On the volume per atom and density of crystals with the half-Heusler structure

We calculated the volume per atom and density of 11 crystals with the half-Heusler structure with PET-OMAD-S+D3(BJ) in UPET 0.3.1. The table reports the results. No calculation enters the mean atomic mass. It is derived from the formula of each crystal.

```
crystal  volume per atom (Å³)  density (g/cm³)  mean atomic mass (u)
ZrRhAs                  17.81              8.4                  89.7
HfRhAs                  17.64             11.2                 118.8
ScNiSb                  17.60              7.1                  75.1
TiPtGe                  16.74             10.4                 105.2
TiPtSi                  16.14              9.3                  90.3
LiZnAs                  16.12              5.1                  49.1
TiRhAs                  16.00              7.8                  75.2
LaOF                    15.79              6.1                  58.0
SrHF                    15.53              3.8                  35.9
LiZnP                   14.52              3.9                  34.4
LiZnN                    9.18              5.2                  28.8
```

Among these crystals, ZrRhAs reaches the largest volume per atom. The crystal with the smallest volume per atom is LiZnN. As a rule, a larger volume per atom goes with a higher mean atomic mass, though the rule need not hold for every pair. One exception is ZrRhAs. Its volume per atom of 17.81 Å³ exceeds the 16.74 Å³ of TiPtGe, but its mean atomic mass (89.7 u) is lower than that of TiPtGe (105.2 u).